## Crystals that contain silicon and their calculated Fermi velocity, volume per atom, density of states near the Fermi level and density

We have now completed PBEsol calculations in the unnamed plane-wave code for 6 crystals that contain silicon, and the table below gives the resulting Fermi velocity, volume per atom, density of states near the Fermi level and density for each of them.

| crystal | structure | mean Fermi velocity (×10⁵ m/s) | volume per atom (Å³) | DOS within 0.2 eV of the Fermi level (states/eV per atom) | density (g/cm³) |
|---|---|---|---|---|---|
| TiWSi2 | P-6m2 | 4.6 | 14.57 | 0.434 | 8.2 |
| Si2GeC | P-4m2 | 5.2 | 14.88 | 0.222 | 3.9 |
| HfTaSi2 | Pmmm | 5.9 | 16.15 | 0.499 | 10.7 |
| W2SiC | Pmm2 | 3.4 | 12.91 | 0.491 | 13.1 |
| LuSi | Cmcm | 5.1 | 19.35 | 0.456 | 8.7 |
| VCoSi2 | P4/mmm | 2.0 | 11.44 | 0.820 | 6.0 |

In most cases, the crystals whose Fermi velocity is higher are also those whose volume per atom is larger. Against this trend, Si2GeC combines a higher Fermi velocity than LuSi (5.2 ×10⁵ m/s versus 5.1 ×10⁵ m/s) with a volume per atom that is smaller (14.88 Å³ versus 19.35 Å³). The volume per atom ranges from 11.44 Å³ for VCoSi2 up to 19.35 Å³ for LuSi. Although the Fermi velocity of Si2GeC (5.2 ×10⁵ m/s) is very close to that of LuSi (5.1 ×10⁵ m/s), the two differ clearly in volume per atom, with 14.88 Å³ against 19.35 Å³.